The table lists change in volume per atom and distance to the site's neighbours for 10 oxygen-doped crystals, calculated with PET-MAD-S 1.6 in UPET 0.3.1.

```
crystal	crystal structure	defect	change in volume (%)	mean distance to neighbours (Å)
HfMoN2	P-6m2	O-doped, cell of 36 atoms	0.4	2.274
Ti2Mo2CN	I-4m2	O-doped, cell of 30 atoms	-0.2	2.123
WMo3N4	Fmm2	O-doped, cell of 24 atoms	0.2	2.263
Mo3B	Cmcm	O-doped, cell of 24 atoms	1.2	2.496
AlGa3P2N2	P3m1	O-doped, cell of 32 atoms	1.2	2.161
W3MoN4	P-6m2	O-doped, cell of 24 atoms	0.3	2.246
Y2PCl3	P4/mmm	O-doped, cell of 24 atoms	0.4	2.695
YSc2Al2N5	R3m	O-doped, cell of 40 atoms	0.2	2.238
Nb2AsC	P6_3/mmc	O-doped, cell of 32 atoms	0.2	2.335
Ta2WMoP4	Amm2	O-doped, cell of 24 atoms	-1.6	2.472
```

Mean change in volume per atom: -0.4 % for the 3 entries that contain tungsten, 0.5 % for the rest. The change in volume per atom and the distance to the site's neighbours do not follow each other in any clear way here.